Calculated density of states near the Fermi level, mean nearest-neighbour distance, formation energy and band gap for crystals that contain lithium

Calculations with r2SCAN in VASP give the density of states near the Fermi level, mean nearest-neighbour distance, formation energy and band gap shown here. The set holds 13 crystals that contain lithium.

```
crystal             DOS within 0.2 eV of the Fermi level (states/eV per atom)  mean nearest-neighbour distance (Å)  formation energy (eV/atom)  band gap (eV)
Li4Pt (Im-3m)                                                            0.21                               2.4983                      −0.237            0.0
SrLiNb2O6 (Cmmm)                                                         0.18                               2.1150                      −2.955            0.0
Li2MgGa (P6_3/mmc)                                                       0.44                               2.6874                      −0.172            0.0
Li2LaIn (Heusler)                                                        0.22                               3.0811                      −0.420            0.0
Li3MgTl4 (P-4m2)                                                         0.40                               3.0197                      −0.112            0.0
Li2AlAg (F-43m)                                                          0.31                               2.7165                      −0.231            0.0
LiAg2Ge (Heusler)                                                        0.23                               2.7539                      −0.127            0.0
LiLa2Rh2 (P4/mbm)                                                        0.69                               2.9145                      −0.559            0.0
LiAgAuSn (F-43m)                                                         0.22                               2.8580                      −0.277            0.0
LiMgH2 (P4/mmm)                                                          0.20                               2.0305                      −0.039            0.0
Li2CdAg (F-43m)                                                          0.35                               2.8281                      −0.221            0.0
LiIn2Pt (Heusler)                                                        0.23                               2.8359                      −0.600            0.0
LiCd (Fd-3m)                                                             0.32                               2.8875                      −0.276            0.0
```

The highest formation energy belongs to LiMgH2 (−0.039 eV/atom). The lowest formation energy belongs to SrLiNb2O6 (−2.955 eV/atom). No clear link between mean nearest-neighbour distance and formation energy appears here.